The following table gives band gaps for 9 crystals of two elements. The values were obtained from HSE06 calculations performed with VASP 6.6.1. All calculations start from geometries previously relaxed with PBEsol. The mean atomic mass requires no calculation beyond the formula and is given for reference.

| crystal | structure | mean atomic mass (u) | band gap (eV) |
|---|---|---|---|
| MgH2 | rutile | 8.77 | 4.8 |
| B6O | R-3m | 11.55 | 2.8 |
| TiS2 | Fd-3m | 37.33 | 0.0 |
| CuO | P4_2/mmc | 39.77 | 0.0 |
| Si5Ge3 | P-43m | 44.79 | 1.1 |
| NiS | NiAs type | 45.38 | 0.0 |
| AlAs | rock salt | 50.95 | 0.0 |
| HfO2 | rutile | 70.16 | 5.6 |
| RhAs2 | P2_1/c | 84.25 | 0.7 |

Comparing band gap with mean atomic mass across the table reveals no clear trend.